Band gaps for a set of crystals of space group Imma

In the table below, 14 crystals of space group Imma are listed together with their band gaps, which were calculated with PBE using CP2K. The mean atomic mass in the table is not a result of the calculations but follows from the formula.

| crystal | band gap (eV) | mean atomic mass (u) |
|---|---|---|
| HfCrW | 0.00 | 138.11 |
| Si5C2 | 0.82 | 23.49 |
| SrPtRu | 0.00 | 127.92 |
| BaZrO3 | 3.18 | 55.31 |
| BaZrPb2O7 | 0.57 | 68.63 |
| SrSnSe2 | 0.43 | 91.07 |
| BaZrGe2O7 | 1.62 | 44.16 |
| ScPdRu | 0.00 | 84.15 |
| HfSnS4 | 0.20 | 70.91 |
| BaZrSi2O7 | 2.09 | 36.07 |
| TiSnSe4 | 0.00 | 80.41 |
| BaZrSn2O7 | 2.08 | 52.54 |
| ZrVMn | 0.00 | 65.70 |
| YMgIr | 0.00 | 101.81 |

Crystals with a larger band gap mostly have a lower mean atomic mass. This does not hold for SrSnSe2 and ZrVMn. The band gap of SrSnSe2 is larger (0.43 eV against 0.00 eV), but its mean atomic mass is higher (91.07 u against 65.70 u). Another deviation is observed for BaZrO3 relative to Si5C2. The band gap of BaZrO3 is larger (3.18 eV versus 0.82 eV), whereas the mean atomic mass of BaZrO3, at 55.31 u, is higher than that of Si5C2, at 23.49 u. Along BaZrSi2O7 2.09 eV, BaZrGe2O7 1.62 eV, BaZrSn2O7 2.08 eV, BaZrPb2O7 0.57 eV, where only one element moves down its group, the band gap does not follow a single direction. A mean band gap of 1.91 eV is found for the 5 crystals that contain barium, compared with 0.16 eV for the rest.